## Palladium-doped crystals and their distance to the site's neighbours, change in volume per atom and substitution energy

We calculated the distance to the site's neighbours, change in volume per atom and substitution energy of 21 palladium-doped crystals with SevenNet-0, using SevenNet, and collected the results in the table.

| crystal | crystal structure | defect | mean distance to neighbours (Å) | change in volume (%) | substitution energy (eV) |
|---|---|---|---|---|---|
| MgBe8CdCu2 | P-4m2 | Pd-doped, cell of 48 atoms | 2.6477 | 0.7 | −1.23 |
| ScAl | CsCl type | Pd-doped, cell of 32 atoms | 2.8620 | −0.6 | −0.88 |
| Al2CuAu | P2_1/m | Pd-doped, cell of 32 atoms | 2.7612 | −0.9 | −0.86 |
| NbCuWMo | F-43m | Pd-doped, cell of 32 atoms | 2.7735 | 0.7 | −0.65 |
| MgCu2GeTe4 | I-42m | Pd-doped, cell of 32 atoms | 2.6466 | 0.4 | −0.34 |
| Cu | fcc | Pd-doped, cell of 27 atoms | 2.5977 | 1.3 | −0.34 |
| InNi3 | Cu3Au type | Pd-doped, cell of 32 atoms | 2.7083 | 1.4 | −0.34 |
| Ag | fcc | Pd-doped, cell of 27 atoms | 2.9201 | −0.6 | −0.22 |
| SrPt3P | P4/nmm | Pd-doped, cell of 30 atoms | 2.4303 | 0.2 | −0.09 |
| CoGe | P2_13 | Pd-doped, cell of 32 atoms | 2.7374 | 1.5 | 0.00 |
| Pt5Rh | P4/mmm | Pd-doped, cell of 54 atoms | 2.7772 | 0.0 | 0.05 |
| PtSi | Pnma | Pd-doped, cell of 32 atoms | 2.6963 | −0.1 | 0.21 |
| AlNi6Cu | P4/mmm | Pd-doped, cell of 32 atoms | 2.5536 | 1.1 | 0.22 |
| CoNiSi2Ge2 | R3m | Pd-doped, cell of 24 atoms | 2.5316 | 3.1 | 0.43 |
| CoSi2 | fluorite | Pd-doped, cell of 24 atoms | 2.4797 | 3.2 | 0.72 |
| IrO2 | P4_2/mnm | Pd-doped, cell of 24 atoms | 2.0397 | 0.3 | 0.96 |
| RuB2 | Pmmn | Pd-doped, cell of 48 atoms | 2.2744 | 0.5 | 0.97 |
| ZnS | zinc blende | Pd-doped, cell of 32 atoms | 2.3688 | 0.1 | 1.52 |
| In2O3 | R-3c | Pd-doped, cell of 30 atoms | 2.1589 | −0.9 | 3.72 |
| Si2N2O | Cmc2_1 | Pd-doped, cell of 60 atoms | 1.9667 | 1.4 | 7.44 |
| SrTiO3 | I4/mcm | Pd-doped, cell of 40 atoms | 2.0238 | 0.5 | 8.64 |

Take the 3 crystals that contain cobalt. Their mean change in volume per atom is 2.6 %, against 0.3 % for the others. Compare the change in volume per atom and distance to the site's neighbours columns: no clear pattern links them.